### Band gaps of crystals of four elements

Calculated values of the band gaps for 8 crystals of four elements are collected in the table. The calculations used mBJ in VASP. Before these calculations, the structures had been relaxed with another method, PBEsol. The mean atomic mass follows from the chemical formula alone and did not need any calculation.

```
crystal             band gap (eV)  mean atomic mass (u)
CsLuSn2O6 (I-42m)             2.2                    64
AlCuW2O8 (C2/c)               0.8                    49
Li2H2SO5 (P2_1)               9.3                    13
Pb5Te2Se2S (Imm2)             0.7                   148
Sc5AlIn2N8 (P2)               2.3                    37
Ba2ScTaO6 (P4/mmm)            2.3                    60
HfSi3Ge3C (Pmm2)              0.0                    62
ZrHfTi2O8 (Amm2)              3.4                    41
```

A larger band gap mostly goes with a lower mean atomic mass in this table. The tendency does not hold for CsLuSn2O6 and AlCuW2O8: CsLuSn2O6 has the larger band gap, 2.2 eV against 0.8 eV, but a higher mean atomic mass, 64 u against 49 u.